For 8 crystals of space group Cm, the table gives the minimum direct gaps as calculated with HSE06@PBE in GPAW. Before these calculations, we relax the crystal structures with PBEsol. The formula gives the mean atomic mass directly, independent of the calculations.

\begin{tabular}{lrr}
\hline
crystal & minimum direct gap (eV) & mean atomic mass (u) \\
\hline
Ge3SnTe4 & 0.4 & 106 \\
MgZnTe2 & 2.4 & 86 \\
ZnCdSe2 & 1.8 & 84 \\
RbKY2Cd2As4 & 1.4 & 83 \\
Al3In2Sb2As3 & 1.3 & 78 \\
Zn2Cd3S5 & 2.4 & 63 \\
Al3InCd2O8 & 2.8 & 39 \\
B4PN3 & 2.9 & 15 \\
\hline
\end{tabular}

We find the largest minimum direct gap for B4PN3, at 2.9 eV, and the smallest minimum direct gap for Ge3SnTe4, at 0.4 eV. Where the minimum direct gap is larger, the mean atomic mass tends to be lower. Compare MgZnTe2 and Al3In2Sb2As3. The minimum direct gap of MgZnTe2 is larger, 2.4 eV against 1.3 eV, but its mean atomic mass is higher: 86 u against 78 u.